Computed density of states near the Fermi level, work function and surface energy for films that contain carbon

We calculated the density of states near the Fermi level, work function and surface energy of 15 films that contain carbon with PBE, using GPAW, and the results are given below.

<table>
<tr><th>crystal</th><th>crystal structure</th><th>film</th><th>DOS within 0.2 eV of the Fermi level (states/eV per atom)</th><th>work function (eV)</th><th>surface energy (J/m²)</th></tr>
<tr><td>Ti4Al2CN(10-10)</td><td>P-3m1</td><td>5.3 Å</td><td>0.8</td><td>4.216</td><td>2.331</td></tr>
<tr><td>TaNbC2(11-20)</td><td>R-3m</td><td>4.8 Å</td><td>0.6</td><td>4.083</td><td>3.296</td></tr>
<tr><td>Ti3CN2(10-10)</td><td>P-3m1</td><td>5.2 Å</td><td>0.5</td><td>3.807</td><td>2.966</td></tr>
<tr><td>ZrHf2C3(10-10)</td><td>P-3m1</td><td>11.4 Å</td><td>0.5</td><td>3.833</td><td>3.863</td></tr>
<tr><td>YNi2B2C(100)</td><td>I4/mmm</td><td>7.1 Å</td><td>0.5</td><td>4.102</td><td>2.154</td></tr>
<tr><td>WSiC2(10-10)</td><td>P6_3mc</td><td>13.4 Å</td><td>0.4</td><td>4.380</td><td>1.581</td></tr>
<tr><td>Si5SnC2(010)</td><td>Cm</td><td>5.4 Å</td><td>0.4</td><td>4.941</td><td>1.193</td></tr>
<tr><td>Si3C(11-20)</td><td>R3m</td><td>5.1 Å</td><td>0.4</td><td>5.023</td><td>1.016</td></tr>
<tr><td>ZrTa2C3(10-10)</td><td>P-3m1</td><td>8.4 Å</td><td>0.3</td><td>4.449</td><td>3.559</td></tr>
<tr><td>TaSiC2(11-20)</td><td>P6_3mc</td><td>8.0 Å</td><td>0.3</td><td>3.973</td><td>1.802</td></tr>
<tr><td>SiGe4C3(11-20)</td><td>P3m1</td><td>5.0 Å</td><td>0.3</td><td>4.497</td><td>0.772</td></tr>
<tr><td>HfTiCN(110)</td><td>P4/mmm</td><td>9.0 Å</td><td>0.3</td><td>3.203</td><td>1.298</td></tr>
<tr><td>CaGa2C2(110)</td><td>P2/m</td><td>10.2 Å</td><td>0.2</td><td>3.337</td><td>-0.116</td></tr>
<tr><td>Si5C(11-20)</td><td>P3m1</td><td>7.2 Å</td><td>0.2</td><td>4.872</td><td>0.930</td></tr>
<tr><td>SiC(010)</td><td>Cm</td><td>7.0 Å</td><td>0.2</td><td>4.797</td><td>1.271</td></tr>
</table>

- Of all entries, the surface energy was highest for ZrHf2C3(10-10) (3.863 J/m²) and lowest for CaGa2C2(110) (-0.116 J/m²).
- As a tendency, crystals with a higher density of states near the Fermi level also showed a higher surface energy.
- A counterexample was YNi2B2C(100) compared with ZrTa2C3(10-10). Its density of states near the Fermi level of 0.5 states/eV per atom exceeded the 0.3 states/eV per atom of ZrTa2C3(10-10), but its surface energy of 2.154 J/m² was lower than the 3.559 J/m² of ZrTa2C3(10-10).